Computed formation energy, density, mean nearest-neighbour distance and density of states near the Fermi level across crystals of space group P3m1

The table covers 19 crystals of space group P3m1. Each row gives formation energy, density, mean nearest-neighbour distance and density of states near the Fermi level as calculated with r2SCAN, using VASP.

| crystal | formation energy (eV/atom) | density (g/cm³) | mean nearest-neighbour distance (Å) | DOS within 0.2 eV of the Fermi level (states/eV per atom) |
|---|---|---|---|---|
| AlB3As2N2 | -0.25 | 4.42 | 1.77 | 0.02 |
| SiGe3Sn2 | 0.09 | 5.09 | 2.54 | 0.03 |
| Al2InBAs4 | -0.21 | 4.53 | 2.35 | 0.03 |
| AlB3As3N | 0.25 | 4.49 | 1.96 | 0.12 |
| SnC5 | 1.18 | 5.70 | 1.67 | 0.14 |
| SiGe3C2 | 1.25 | 4.48 | 2.07 | 0.18 |
| HfTa2SiC4 | -0.18 | 9.41 | 2.01 | 0.18 |
| Ga2SbAs3 | -0.12 | 5.06 | 2.50 | 0.26 |
| ZrHfSiN3 | -1.18 | 9.00 | 2.08 | 0.33 |
| Hf3Ti3C4 | -0.85 | 8.77 | 2.17 | 0.37 |
| HfTaNbN3 | -1.39 | 12.48 | 2.21 | 0.40 |
| Hf2NbSiC4 | -0.23 | 7.78 | 2.03 | 0.41 |
| In2NiAgAu | -0.08 | 10.35 | 2.68 | 0.46 |
| HfVC | -0.57 | 9.90 | 2.13 | 0.57 |
| HfTaVN3 | -1.37 | 12.13 | 2.16 | 0.57 |
| Zr2Cu3Ag | 0.19 | 8.03 | 2.70 | 0.60 |
| TiIn2Ag | 0.10 | 7.67 | 2.94 | 0.68 |
| Ti2Cu3Ag | 0.15 | 7.60 | 2.66 | 0.83 |
| V3Re7 | 0.11 | 16.72 | 2.67 | 1.19 |

Of all the crystals here, V3Re7 comes out with the highest density (16.72 g/cm³), while AlB3As2N2 has the lowest (4.42 g/cm³). Crystals with a higher density of states near the Fermi level mostly have a higher density as well, though not without exception. Against this tendency, Ti2Cu3Ag has a higher density of states near the Fermi level than HfTaNbN3 (0.83 states/eV per atom against 0.40 states/eV per atom) and yet a lower density (7.60 g/cm³ against 12.48 g/cm³). One more counterexample involves HfTa2SiC4 and TiIn2Ag. For HfTa2SiC4 the density of states near the Fermi level is 0.18 states/eV per atom, and for TiIn2Ag it is 0.68 states/eV per atom, so TiIn2Ag has the higher density of states near the Fermi level, but the density of TiIn2Ag (7.67 g/cm³) is lower than that of HfTa2SiC4 (9.41 g/cm³). The crystals that contain vanadium (3 of them) have a mean density of 12.92 g/cm³, the others one of 7.18 g/cm³.